This table holds transverse speed of sound, Poisson's ratio and refractive index for 16 crystals of space group C2/m. The calculations used PBE as implemented in VASP 6.6.1.

```
crystal,transverse speed of sound (km/s),Poisson's ratio,long-wavelength refractive index
Sr2P2CCl2,1.782,0.370,2.158
MgHfO3,2.461,0.323,1.904
Rb4PdPtC4,1.868,0.307,2.389
NaLi2Rh3O6,3.010,0.302,2.670
LiPbIO,1.197,0.296,2.151
AlAuC2N4,2.873,0.294,2.202
Sr2ScTaO6,3.540,0.281,2.163
Mg4ZrSiO8,4.479,0.279,1.854
Mg4HfSiO8,4.037,0.278,1.833
Mg4SiSnO8,4.322,0.277,1.819
Mg4SiGeO8,4.641,0.276,1.800
Sc3AlIn2N6,4.400,0.253,2.941
Sc3Al2GaN6,5.255,0.250,2.882
NaZr2BiO6,2.497,0.232,2.030
MgSiO3,4.961,0.229,1.710
Mg4ZnO5,5.011,0.224,1.876
```

The highest Poisson's ratio is found for Sr2P2CCl2 (0.370), the lowest Poisson's ratio for Mg4ZnO5 (0.224). A higher transverse speed of sound tends to go with a lower Poisson's ratio.

Mg4ZrSiO8 is an exception. Its transverse speed of sound is higher than that of NaZr2BiO6 (4.479 km/s against 2.497 km/s), but its Poisson's ratio is higher (0.279 against 0.232). MgHfO3 and NaZr2BiO6 match closely in transverse speed of sound, at 2.461 km/s and 2.497 km/s. In Poisson's ratio they differ clearly, at 0.323 and 0.232.